Calculations with PBEsol in the unnamed plane-wave code give the density and volume per atom of the 13 crystals that contain zirconium listed in the table below. Unlike the other columns, the mean atomic mass is not calculated but follows from the formula alone.

| crystal | structure | density (g/cm³) | mean atomic mass (u) | volume per atom (Å³) |
|---|---|---|---|---|
| Zr5Au7Sn4 | P1 | 12.18 | 144.4 | 19.69 |
| Zr2Hf3Ti5Ta3Mo3 | P1 | 10.35 | 111.7 | 17.92 |
| Zr2InN | P6_3/mmc | 7.58 | 77.8 | 17.04 |
| ZrC | Cmmm | 6.59 | 51.6 | 13.00 |
| Zr2C | R-3m | 6.42 | 64.8 | 16.76 |
| ZrSe3 | P2_1/m | 5.84 | 82.0 | 23.33 |
| ZrSi | Cmcm | 5.74 | 59.7 | 17.25 |
| ZrH2 | P1 | 5.72 | 31.1 | 9.02 |
| Zr5Al4 | P6_3/mcm | 5.38 | 62.7 | 19.35 |
| ZrSi2 | Fddd | 5.04 | 49.1 | 16.19 |
| ZrSiO4 | I4_1/amd | 4.65 | 30.6 | 10.90 |
| ZrS2 | fluorite | 4.35 | 51.8 | 19.76 |
| ZrSi7 | P-43m | 2.72 | 36.0 | 21.96 |

The highest density in the table belongs to Zr5Au7Sn4 (12.18 g/cm³), the lowest to ZrSi7 (2.72 g/cm³). Crystals with a higher mean atomic mass tend to have a higher density as well, though the rule is not without exceptions. Compare ZrS2 with ZrH2. The mean atomic mass is 51.8 u for ZrS2 and 31.1 u for ZrH2, so that of ZrS2 is higher. Even so, the density of ZrS2, 4.35 g/cm³, is lower than that of ZrH2, 5.72 g/cm³. The atoms of ZrS2 are heavier than those of ZrH2, yet ZrS2 is less dense. The explanation is that each atom takes up more room, 19.76 Å³ against 9.02 Å³, and since density is mean atomic mass over volume per atom, the volume wins. The same kind of exception appears when Zr5Al4 is set beside ZrC. Here Zr5Al4 has the higher mean atomic mass (62.7 u, compared with 51.6 u), and yet its density is lower (5.38 g/cm³, compared with 6.59 g/cm³). Comparing Zr5Al4 with ZrC, the lower density of Zr5Al4 despite its heavier atoms follows entirely from its larger volume per atom, 19.35 Å³ against 13.00 Å³. Mean atomic mass divided by volume per atom gives the density, and here the denominator dominates.